We begin with a table of 14 crystals that contain tantalum. It shows the volume per atom, maximum zone-centre phonon frequency without LO shift and minimum optical phonon frequency of each crystal, calculated in CP2K with PBEsol.

```
crystal            volume per atom (Å³)  max. phonon at Γ, no LO shift (cm⁻¹)  min. optical phonon at Γ (cm⁻¹)
ZrTaC2 (P4/mmm)                   11.80                                   641                            196.7
ZrTaCN (P4/mmm)                   11.40                                   617                            177.8
TaAl (WC type)                    16.92                                   330                            170.4
TaGe2 (I4/mmm)                    16.26                                   226                            159.1
TaCo2Rh (P4/mmm)                  12.48                                   262                            139.5
TaW2 (Fmmm)                       16.20                                   196                            120.1
TaAu (P4/mmm)                     16.95                                   151                            109.4
Ti2TaVSi4 (Pmmm)                  14.18                                   414                             63.0
TaSn2BiO6 (R-3)                   14.85                                   732                             46.7
Ta2Te5 (I4/mmm)                   49.77                                   242                            -27.1
YTaO4 (I-4m2)                     14.50                                   712                            -45.5
TaFePb2O6 (Fm-3m)                 12.76                                   808                           -101.6
Ca2TaGaO6 (I4/m)                  11.56                                   846                           -116.8
TaPbNO2 (P4/mmm)                  13.25                                   564                           -243.7
```

The table suggests an inverse connection between maximum zone-centre phonon frequency without LO shift and volume per atom. Crystals with a higher maximum zone-centre phonon frequency without LO shift usually show a smaller volume per atom. Not every crystal fits this picture. For TaSn2BiO6 the maximum zone-centre phonon frequency without LO shift is 732 cm⁻¹, which is higher than the 262 cm⁻¹ of TaCo2Rh, but for TaCo2Rh the volume per atom is 12.48 Å³, and that of TaSn2BiO6, 14.85 Å³, is larger. It is customary to report imaginary phonon frequencies as negative values, and the table follows that practice. A negative frequency therefore shows that the structure is not stable in this form.